# Gap between filled and empty levels and maximum atomic spin moment of point defects in crystals that contain oxygen

The table below lists gap between filled and empty levels and maximum atomic spin moment for 11 point defects in crystals that contain oxygen, calculated with mBJ in VASP. Before the calculations, each structure was relaxed with r2SCAN.

```
crystal,crystal structure,defect,gap between filled and empty levels (eV),max. spin moment of an atom (μB)
HfO2,P4_2/nmc,"N-doped, cell of 24 atoms",2.598,0.56
HfVO4,Pmn2_1,"Hf-on-V antisite, cell of 24 atoms",2.296,0.91
ZrHfGe2O8,P422,"Nb-doped, cell of 48 atoms",2.286,0.93
BeTeO4,I-4,"Au-doped, cell of 30 atoms",1.667,0.58
Ti2N2O,Cc,8.33% C,1.488,0.35
Al2CO,P-6m2,"P-doped, cell of 32 atoms",0.997,0.07
YAl3O6,R3,8.33% Ge,0.917,0.43
BaTiO3,Amm2,"Ti-on-Ba antisite, cell of 30 atoms",0.103,1.37
CdCO3,R-3c,25% B,0.000,0.33
AlBO3,R-3c,"Ni-doped, cell of 40 atoms",0.000,1.27
CaMgC2O6,R-3,"Ga-doped, cell of 40 atoms",0.000,0.30
```

The 3 crystals that contain hafnium have a mean gap between filled and empty levels of 2.393 eV. The others average 0.646 eV. In this table, gap between filled and empty levels and maximum atomic spin moment show no clear relation.